The table that follows reports the longitudinal speed of sound, volume per atom and maximum zone-centre phonon frequency without LO shift of 14 crystals of four elements, each calculated with PET-OMat-S in UPET 0.3.1.

```
crystal     structure  longitudinal speed of sound (km/s)  volume per atom (Å³)  max. phonon at Γ, no LO shift (cm⁻¹)
NiPtIr2Ge4         Pm                                 4.4                15.673                                262.56
ZrNbSiC           R3m                                 5.8                15.298                                593.29
ZnNiCuPt         Pmm2                                 4.4                13.017                                225.62
AlNiAgPt         Pmmm                                 4.6                14.326                                254.38
In3SbAsP           Cm                                 3.9                30.798                                282.16
Pd5PtSi2Ge       Amm2                                 4.6                14.956                                375.15
ZrSi5SnC5          P3                                 7.3                12.672                                721.54
FeCo2NiB2        Fmm2                                 6.9                 8.791                                512.81
Ga4TeSeS2          Pm                                 3.4                27.073                                340.90
Zr2HfVN4         C2/m                                 6.9                11.315                                596.05
AlCdSbS           R3m                                 4.2                28.127                                395.25
TiNbCrN3         P3m1                                 7.8                 9.780                                564.71
Zn3Cd3SeS5       P3m1                                 4.4                23.684                                318.03
InAu2SnSb        P3m1                                 2.5                25.223                                128.99
```

The volume per atom ranges from 8.791 Å³ for FeCo2NiB2 up to 30.798 Å³ for In3SbAsP. The volume per atom and the longitudinal speed of sound largely run against each other, so a larger volume per atom mostly comes with a lower longitudinal speed of sound. Compare ZrNbSiC with ZnNiCuPt. The volume per atom is larger for ZrNbSiC (15.298 Å³ against 13.017 Å³), but the longitudinal speed of sound of ZrNbSiC is higher (5.8 km/s against 4.4 km/s). Another case that runs against the trend involves In3SbAsP and InAu2SnSb. Although the volume per atom of In3SbAsP is larger (30.798 Å³ versus 25.223 Å³), its longitudinal speed of sound (3.9 km/s) is higher than that of InAu2SnSb (2.5 km/s). Of the entries, 3 crystals contain antimony, and their mean volume per atom is 28.049 Å³, whereas the remaining crystals average 15.144 Å³.